Computed Debye temperature, maximum zone-centre phonon frequency without LO shift and Poisson's ratio across crystals of space group C2/m that contain sulfur

What follows is a table of Debye temperature, maximum zone-centre phonon frequency without LO shift and Poisson's ratio for 12 crystals of space group C2/m that contain sulfur, computed with PET-OMAD-S in UPET. The column for mean atomic mass doesn't depend on the calculations at all, only on the formula.

```
crystal    mean atomic mass (u)  elastic Debye temperature (K)  max. phonon at Γ, no LO shift (cm⁻¹)  Poisson's ratio
Ag2SbPS4                   62.1                          283.8                                   298           0.3456
LaAg2PS4                   64.2                          262.4                                   283           0.3395
Sn4Te2SeS                 105.1                          205.0                                   155           0.3043
Cd4TeSe2S                  95.9                          236.4                                   193           0.2970
Pb2SeS                    131.4                          189.4                                   194           0.2964
NaTlSb2S4                  74.9                          219.4                                   255           0.2877
Ge3SnS4                    58.1                          305.6                                   237           0.2867
Ge4TeSe2S                  76.0                          284.0                                   181           0.2736
Ge4Te2SeS                  82.1                          270.2                                   172           0.2705
ZrPtSn2S8                  65.0                          257.4                                   322           0.2438
ZrTiSn2S8                  52.7                          294.7                                   336           0.2350
ZrHfTi2S8                  51.8                          316.6                                   348           0.2328
```

Crystals with a higher maximum zone-centre phonon frequency without LO shift mostly have a lower mean atomic mass, though not in every case. Pb2SeS goes against this: its maximum zone-centre phonon frequency without LO shift is higher than that of Ge4Te2SeS (194 cm⁻¹ against 172 cm⁻¹), yet its mean atomic mass is higher, 131.4 u against 82.1 u. The highest maximum zone-centre phonon frequency without LO shift in the table belongs to ZrHfTi2S8 at 348 cm⁻¹, and the lowest to Sn4Te2SeS at 155 cm⁻¹. Similar maximum zone-centre phonon frequency without LO shift doesn't guarantee similar mean atomic mass. For Cd4TeSe2S and Pb2SeS, the maximum zone-centre phonon frequency without LO shift is 193 cm⁻¹ and 194 cm⁻¹, while the mean atomic mass is 95.9 u and 131.4 u. The 5 crystals that contain selenium have a mean maximum zone-centre phonon frequency without LO shift of 179 cm⁻¹, the others one of 297 cm⁻¹.